## Density and band gap for a set of crystals of space group I4/mmm that contain iodine

For 20 crystals of space group I4/mmm that contain iodine, the table gives density and band gap. The values come from PBEsol calculations that I run in VASP. Unlike the other columns, the mean atomic mass follows directly from the formula.

```
crystal	density (g/cm³)	band gap (eV)	mean atomic mass (u)
Cs2Cd2I5Br	5.050	0.000	121
Sr2Cu3I2O4	5.234	0.000	62
Li2Ag2I2O	5.747	0.780	71
CsI3	5.214	0.000	128
Na2Li2I2O	3.612	3.185	47
Mg4CI4	4.785	0.280	69
Cu3IBr2	6.743	0.000	80
Li3IBr2	3.872	4.316	51
KI3	4.299	0.000	105
Zn4CI4	6.642	0.000	87
Rb2CdI4	4.223	1.618	113
K4I2BrCl	3.249	3.540	66
Cs2SnI4Cl2	4.468	0.361	107
Au3IBr2	10.363	0.000	146
Hg4CI4	9.561	0.000	147
K3IBr2	2.938	3.942	67
Cs2AgBiI2Br4	5.117	0.814	116
Cs2PdI6	5.341	0.201	126
Ca4CI4	4.421	0.000	76
Cs3I2Br	3.828	3.860	122
```

The density and the band gap mostly run against each other. A higher density usually comes with a smaller band gap. Against this tendency, Li2Ag2I2O has a higher density than KI3 (5.747 g/cm³ against 4.299 g/cm³) and yet a larger band gap (0.780 eV against 0.000 eV). I find the same kind of exception when I compare Cs2PdI6 with Ca4CI4. With 5.341 g/cm³ against 4.421 g/cm³, Cs2PdI6 has the higher density, and still its band gap is larger: 0.201 eV, where Ca4CI4 gives 0.000 eV.

Keep in mind that PBEsol tends to give smaller band gaps than measurements do. Keep in mind that calculations like these say nothing about whether each crystal can be made. Some exist only on paper.